**Density of states near the Fermi level and work function across films with (11-20) faces**

We calculate the density of states near the Fermi level and work function of 8 films with (11-20) faces with r2SCAN, running the unnamed code, and collect the results in this table. All structures use geometries that PBEsol relaxed beforehand.

```
crystal         crystal structure                   film  DOS within 0.2 eV of the Fermi level (states/eV per atom)  work function (eV)
SnTeSe(11-20)                P3m1                  6.2 Å                                                        0.3                 5.0
InCuO2(11-20)                 R3m                  5.1 Å                                                        0.4                 4.7
W2CO(11-20)                  P3m1                  8.8 Å                                                        0.3                 4.6
AlNiCu(11-20)                P3m1                  8.0 Å                                                        0.6                 4.4
CoCu2Ag(11-20)               P3m1                  7.8 Å                                                        0.4                 4.3
FeCoNi(11-20)                P3m1                  6.2 Å                                                        0.8                 4.2
ZrWC2(11-20)                    –  9 Å, W at the surface                                                        0.5                 3.9
Ti2InC(11-20)            P6_3/mmc                  7.8 Å                                                        0.8                 3.4
```

Crystals with a larger work function mostly have a lower density of states near the Fermi level. Compare InCuO2(11-20) with W2CO(11-20): InCuO2(11-20) has a larger work function (4.7 eV against 4.6 eV), and still its density of states near the Fermi level is higher (0.4 states/eV per atom against 0.3 states/eV per atom).